Worked example on crystals of space group P-6m2: mean nearest-neighbour distance and longitudinal speed of sound

The table below listed the mean nearest-neighbour distance and longitudinal speed of sound of 10 crystals of space group P-6m2, all calculated with r2SCAN in the unnamed code.

```
crystal    mean nearest-neighbour distance (Å)  longitudinal speed of sound (km/s)
NbMo3N4                                  2.169                                 8.6
Ta4NbP5                                  2.534                                 6.1
TiGa2Ag                                  2.768                                 5.0
NbCo6Mo                                  2.459                                 6.9
WMo3N4                                   2.160                                 7.9
Ni3Cu3Sn2                                2.569                                 4.9
Zr3HfN4                                  2.282                                 7.4
TaNbN2                                   2.206                                 7.6
TaMo3N4                                  2.171                                 8.0
VMo3N4                                   2.134                                 8.7
```

As a rule, though not without exceptions, the crystals with the larger mean nearest-neighbour distance were those with the lower longitudinal speed of sound. For NbMo3N4 compared with WMo3N4, the tendency was reversed. The mean nearest-neighbour distance was 2.169 Å against 2.160 Å, while the longitudinal speed of sound was 8.6 km/s against 7.9 km/s, so NbMo3N4 had the larger mean nearest-neighbour distance and still the higher longitudinal speed of sound. At one end of the range stood VMo3N4, with a longitudinal speed of sound of 8.7 km/s, the highest longitudinal speed of sound in the table. At the other end stood Ni3Cu3Sn2, with 4.9 km/s.